Minimum direct gaps for a set of crystals that contain magnesium

Below are 10 crystals that contain magnesium. Their minimum direct gaps were calculated using r2SCAN as implemented in VASP 6.6.1. The geometries used here come from an earlier relaxation with PBEsol. The mean atomic mass is not a calculated result but follows from the formula.

| crystal | structure | minimum direct gap (eV) | mean atomic mass (u) |
|---|---|---|---|
| Mg4HfGeO8 | P3m1 | 4.14 | 34.0 |
| Mg4TeSe3 | P3m1 | 2.33 | 57.7 |
| MgO2 | R-3m | 3.09 | 18.8 |
| MgZn2Te3 | I-4m2 | 2.11 | 89.6 |
| MgPbS2 | R-3m | 1.88 | 73.9 |
| MgTe | wurtzite | 3.20 | 76.0 |
| MgCdC2O6 | R-3 | 5.27 | 25.7 |
| Mg2N2O7 | C2/m | 0.79 | 17.1 |
| MgSiO3 | R-3 | 7.07 | 20.1 |
| MgCrO4 | Cmcm | 2.69 | 23.4 |

The minimum direct gap ranges from 0.79 eV for Mg2N2O7 to 7.07 eV for MgSiO3. Across these crystals, the mean atomic mass shows no clear trend with the minimum direct gap.